Calculated mean nearest-neighbour distance and density of states near the Fermi level for films that contain nitrogen

This table lists the mean nearest-neighbour distance and density of states near the Fermi level of 7 films that contain nitrogen. All values were calculated with PBE in VASP 6.6.1.

| crystal | crystal structure | film | mean nearest-neighbour distance (Å) | DOS within 0.2 eV of the Fermi level (states/eV per atom) |
|---|---|---|---|---|
| MoN(101) | I4/mmm | 8.3 Å | 1.96 | 0.69 |
| FeN(110) | zinc blende | 10.5 Å | 1.80 | 0.69 |
| NbMoN2(11-20) | P6_3/mmc | 7.2 Å | 2.11 | 0.63 |
| TaNbN2(100) | Imm2 | 7.4 Å | 2.15 | 0.52 |
| HfWN2(11-20) | P-6m2 | 7.4 Å | 2.12 | 0.56 |
| Hf5CN4(001) | I4/m | 4.6 Å | 2.21 | 0.51 |
| TaNb2N3(10-10) | – | 8 Å, Ta at the surface | 2.15 | 0.47 |

In most cases a higher density of states near the Fermi level goes with a smaller mean nearest-neighbour distance. Hf5CN4(001) and TaNb2N3(10-10) break the pattern. Hf5CN4(001) has the higher density of states near the Fermi level, at 0.51 states/eV per atom against 0.47 states/eV per atom. Its mean nearest-neighbour distance, 2.21 Å, is larger than the 2.15 Å of TaNb2N3(10-10).